Calculated bulk modulus, formation energy and volume per atom for crystals of three elements

The numbers below are calculated, not measured: bulk modulus, formation energy and volume per atom for 14 crystals of three elements, obtained with LDA in GPAW 26.7.0. The mean atomic mass isn't a calculated result. It follows directly from the chemical formula.

```json
[
  {"crystal": "TiAl2B6", "structure": "R-3m", "bulk modulus (GPa)": 226, "formation energy (eV/atom)": -0.359, "volume per atom (Å³)": 8.220, "mean atomic mass (u)": 18.5},
  {"crystal": "Al2PN", "structure": "P3m1", "bulk modulus (GPa)": 123, "formation energy (eV/atom)": -0.806, "volume per atom (Å³)": 14.655, "mean atomic mass (u)": 24.7},
  {"crystal": "GeSiC2", "structure": "P-4m2", "bulk modulus (GPa)": 217, "formation energy (eV/atom)": 0.072, "volume per atom (Å³)": 10.950, "mean atomic mass (u)": 31.2},
  {"crystal": "KYAl8", "structure": "C2/m", "bulk modulus (GPa)": 64, "formation energy (eV/atom)": -0.115, "volume per atom (Å³)": 20.317, "mean atomic mass (u)": 34.4},
  {"crystal": "MnCrAl2", "structure": "Heusler", "bulk modulus (GPa)": 169, "formation energy (eV/atom)": -0.043, "volume per atom (Å³)": 12.486, "mean atomic mass (u)": 40.2},
  {"crystal": "SiSn3O8", "structure": "R-3", "bulk modulus (GPa)": 254, "formation energy (eV/atom)": -2.144, "volume per atom (Å³)": 9.794, "mean atomic mass (u)": 42.7},
  {"crystal": "ZnGeP2", "structure": "I-42d", "bulk modulus (GPa)": 90, "formation energy (eV/atom)": -0.222, "volume per atom (Å³)": 19.208, "mean atomic mass (u)": 50.0},
  {"crystal": "Al3SbAs2", "structure": "P3m1", "bulk modulus (GPa)": 68, "formation energy (eV/atom)": -0.332, "volume per atom (Å³)": 24.294, "mean atomic mass (u)": 58.8},
  {"crystal": "NiCuSn", "structure": "I4/mmm", "bulk modulus (GPa)": 154, "formation energy (eV/atom)": -0.156, "volume per atom (Å³)": 13.914, "mean atomic mass (u)": 80.3},
  {"crystal": "HgAl2Se4", "structure": "I-4", "bulk modulus (GPa)": 41, "formation energy (eV/atom)": -0.688, "volume per atom (Å³)": 24.420, "mean atomic mass (u)": 81.5},
  {"crystal": "Ga3InSb4", "structure": "P-43m", "bulk modulus (GPa)": 54, "formation energy (eV/atom)": -0.118, "volume per atom (Å³)": 28.979, "mean atomic mass (u)": 101.4},
  {"crystal": "HfPdSi", "structure": "half-Heusler", "bulk modulus (GPa)": 169, "formation energy (eV/atom)": -0.801, "volume per atom (Å³)": 17.663, "mean atomic mass (u)": 104.3},
  {"crystal": "MgPb3Se4", "structure": "Pm-3m", "bulk modulus (GPa)": 60, "formation energy (eV/atom)": -0.636, "volume per atom (Å³)": 25.962, "mean atomic mass (u)": 120.2},
  {"crystal": "Y3AgIr2", "structure": "P-3m1", "bulk modulus (GPa)": 129, "formation energy (eV/atom)": -0.682, "volume per atom (Å³)": 19.715, "mean atomic mass (u)": 126.5}
]
```

- There is a general tendency for the bulk modulus to be lower when the volume per atom is larger, but it is a tendency, not a strict rule.
- Compare HfPdSi with NiCuSn. Although HfPdSi has the larger volume per atom, 17.663 Å³ against 13.914 Å³, its bulk modulus of 169 GPa is higher than that of NiCuSn, 154 GPa.
- The highest bulk modulus in the table belongs to SiSn3O8 (254 GPa). The lowest belongs to HgAl2Se4 (41 GPa).
- If you take the 3 entries that contain silicon, their bulk modulus averages 213 GPa. For the others the average is 107 GPa.